This table gives computed elastic constant C13, elastic constant C33 and minimum optical phonon frequency for 12 crystals of four elements. The calculations used SevenNet-l3i5+D3(BJ) as implemented in SevenNet.

```json
[
  {"crystal": "Ti2NiPtGe2", "structure": "P-4m2", "C13 (GPa)": 148, "C33 (GPa)": 235.4, "min. optical phonon at Γ (cm⁻¹)": 123},
  {"crystal": "YScAl2O6", "structure": "P-3m1", "C13 (GPa)": 147, "C33 (GPa)": 281.8, "min. optical phonon at Γ (cm⁻¹)": 120},
  {"crystal": "ScGaIn2O6", "structure": "R3", "C13 (GPa)": 115, "C33 (GPa)": 228.7, "min. optical phonon at Γ (cm⁻¹)": 133},
  {"crystal": "Cd2GeSnO6", "structure": "R3", "C13 (GPa)": 108, "C33 (GPa)": 184.4, "min. optical phonon at Γ (cm⁻¹)": 69},
  {"crystal": "LaLuNb2O8", "structure": "I-4", "C13 (GPa)": 80, "C33 (GPa)": 185.7, "min. optical phonon at Γ (cm⁻¹)": 92},
  {"crystal": "KLiTa2O6", "structure": "R3", "C13 (GPa)": 43, "C33 (GPa)": 205.9, "min. optical phonon at Γ (cm⁻¹)": 57},
  {"crystal": "LaAgSeO", "structure": "P3m1", "C13 (GPa)": 35, "C33 (GPa)": 127.8, "min. optical phonon at Γ (cm⁻¹)": 39},
  {"crystal": "InBiPCl", "structure": "R3m", "C13 (GPa)": 33, "C33 (GPa)": 48.8, "min. optical phonon at Γ (cm⁻¹)": 56},
  {"crystal": "BaMgTeSe", "structure": "R3m", "C13 (GPa)": 31, "C33 (GPa)": 67.0, "min. optical phonon at Γ (cm⁻¹)": 76},
  {"crystal": "Na2Sr2CS", "structure": "P-6", "C13 (GPa)": 30, "C33 (GPa)": 68.7, "min. optical phonon at Γ (cm⁻¹)": 77},
  {"crystal": "WMoSe2S2", "structure": "P-6m2", "C13 (GPa)": 18, "C33 (GPa)": 56.7, "min. optical phonon at Γ (cm⁻¹)": 19},
  {"crystal": "GaInSeS", "structure": "P-6m2", "C13 (GPa)": 14, "C33 (GPa)": 48.6, "min. optical phonon at Γ (cm⁻¹)": 16}
]
```

At 148 GPa, Ti2NiPtGe2 shows the highest elastic constant C13 of the set. GaInSeS shows the lowest, with 14 GPa. Crystals with a higher elastic constant C13 tend to have a higher elastic constant C33. The trend is not strict. Cd2GeSnO6 and KLiTa2O6 run against this trend. Cd2GeSnO6 has the higher elastic constant C13 (108 GPa against 43 GPa). Yet its elastic constant C33 is lower (184.4 GPa against 205.9 GPa).